**Data brief: band gaps of crystals that contain zinc**

Below are band gaps of 17 crystals that contain zinc. None of the values is measured. They were computed in GPAW 26.7.0 with PBE0@PBE. All crystal structures come from an earlier relaxation with PBEsol. Unlike the other columns, the mean atomic mass is taken from the formula.

<table>
<tr><th>crystal</th><th>band gap (eV)</th><th>mean atomic mass (u)</th></tr>
<tr><td>ZnWO4 (F-43m)</td><td>7.46</td><td>52</td></tr>
<tr><td>MgZnO2 (Pmmm)</td><td>4.76</td><td>30</td></tr>
<tr><td>MgZn2S3 (I-4m2)</td><td>4.38</td><td>42</td></tr>
<tr><td>MgZn3O4 (I-42m)</td><td>3.84</td><td>36</td></tr>
<tr><td>Cs6ZnSnS6 (Cm)</td><td>3.81</td><td>84</td></tr>
<tr><td>ZnCdSn2O6 (R3)</td><td>3.64</td><td>51</td></tr>
<tr><td>Ca3ZnO4 (Pm-3m)</td><td>3.41</td><td>31</td></tr>
<tr><td>ZnSnO3 (C2/m)</td><td>3.33</td><td>46</td></tr>
<tr><td>MgZn4Se5 (R3m)</td><td>3.24</td><td>68</td></tr>
<tr><td>ZnCd2S3 (I-4m2)</td><td>3.04</td><td>64</td></tr>
<tr><td>Zn6Te2SeS3 (Pmm2)</td><td>2.84</td><td>69</td></tr>
<tr><td>Zn3CdO4 (Amm2)</td><td>2.70</td><td>47</td></tr>
<tr><td>Zn10TeSe8S (Cm)</td><td>2.67</td><td>72</td></tr>
<tr><td>ZnCd2HgS4 (P-4m2)</td><td>2.42</td><td>77</td></tr>
<tr><td>Zn3CdTe2S2 (Cmm2)</td><td>2.33</td><td>78</td></tr>
<tr><td>ZnCd2Te3 (I-4m2)</td><td>2.32</td><td>112</td></tr>
<tr><td>Zn2Cd2TeSe3 (Cm)</td><td>1.87</td><td>90</td></tr>
</table>

Sorting by band gap roughly reverses the order by mean atomic mass. The crystals with a larger band gap mostly show a lower mean atomic mass. Cs6ZnSnS6 and Zn3CdO4 form an exception. Cs6ZnSnS6 has a larger band gap (3.81 eV against 2.70 eV). Its mean atomic mass is higher all the same (84 u against 47 u). ZnWO4 and Ca3ZnO4 form another exception. ZnWO4 has the larger band gap, at 7.46 eV against 3.41 eV. Yet its mean atomic mass is higher, at 52 u against 31 u. Compare MgZn3O4 and Cs6ZnSnS6. Their band gaps are 3.84 eV and 3.81 eV, nearly equal. Their mean atomic masses are 36 u and 84 u, clearly apart. The largest band gap belongs to ZnWO4, at 7.46 eV. The smallest belongs to Zn2Cd2TeSe3, at 1.87 eV. A mean band gap of 2.41 eV holds for the 5 crystals that contain tellurium. The remaining ones average 3.84 eV.